### Computed band gaps for a set of crystals of three elements

The band gaps given here for 11 crystals of three elements were obtained by calculation, with HSE06 as the method and the unnamed code as the code. Before these calculations, the crystal structures had been relaxed with a different method, PBE. No calculation is needed for the mean atomic mass, since it follows from the formula alone.

```
crystal   structure  mean atomic mass (u)  band gap (eV)
GaIn4As5      I-4m2                 90.36            0.2
InCuSe2       I-42d                 84.08            0.6
Hf5GeN8          Pm                 76.94            2.3
Ba3Sn2O7     I4/mmm                 63.45            3.2
SrCaSi         Pnma                 51.93            0.9
Ga3In2N5         C2                 50.88            1.6
Na3BiO4       I-42m                 42.74            3.0
ScGa3C3    P6_3/mmc                 41.45            1.1
KTcO4        I4_1/a                 33.35            4.7
LiNbO3          R-3                 29.57            5.5
ScAlN2       Pmn2_1                 24.99            3.6
```

Looking at the band gap column, LiNbO3 stands at the top with 5.5 eV, whereas GaIn4As5, at 0.2 eV, has the smallest band gap of the table. As a broad tendency, the crystals with a higher mean atomic mass are the ones with a smaller band gap, though not in every case. The comparison between Ba3Sn2O7 and ScGa3C3 departs from this pattern, since Ba3Sn2O7 has the higher mean atomic mass, 63.45 u against 41.45 u, while its band gap is larger, 3.2 eV against 1.1 eV. If the crystals that contain oxygen are taken separately, their 4 values of band gap average 4.1 eV, whereas the others average 1.5 eV.